**Calculated formation energies for crystals that contain carbon**

For 15 crystals that contain carbon I computed the formation energies with TPSS in VASP, and the results are collected in the table below. The mean atomic mass column comes straight from the chemical formula rather than from the calculations.

| crystal | mean atomic mass (u) | formation energy (eV/atom) |
|---|---|---|
| Hf2CN4 (P-3m1) | 61 | -1.1688 |
| ZrHf2CN (R3m) | 95 | -1.1622 |
| ZrHfC2 (P4/mmm) | 73 | -1.0818 |
| In4CO4 (Cmc2_1) | 59 | -0.9181 |
| TiTaCN (P-6m2) | 64 | -0.8189 |
| ZrHf2AsC (R3m) | 107 | -0.7160 |
| CO2 (Fd-3m) | 15 | -0.2084 |
| HfTiSi4C6 (P3m1) | 34 | -0.1932 |
| HfSiC2 (R3m) | 58 | -0.1099 |
| ZrSiC2 (P6_3mc) | 36 | -0.0666 |
| WSi2C3 (P3m1) | 46 | 0.0659 |
| Si2Ge2PbC (Imm2) | 70 | 0.4112 |
| Sn3C (P3m1) | 92 | 0.4625 |
| SiSn2C (P-4m2) | 69 | 0.6157 |
| Ge3C5 (Cm) | 35 | 0.7074 |

The formation energy spans from -1.1688 eV/atom for Hf2CN4 up to 0.7074 eV/atom for Ge3C5. Sorting by formation energy tells little about the mean atomic mass here, as the two do not appear to be related. Taking only the 3 crystals that contain nitrogen, the average formation energy is -1.0500 eV/atom, compared with -0.0859 eV/atom for those that do not.

These results do not show whether each crystal can be made in practice, and some of them exist only on paper.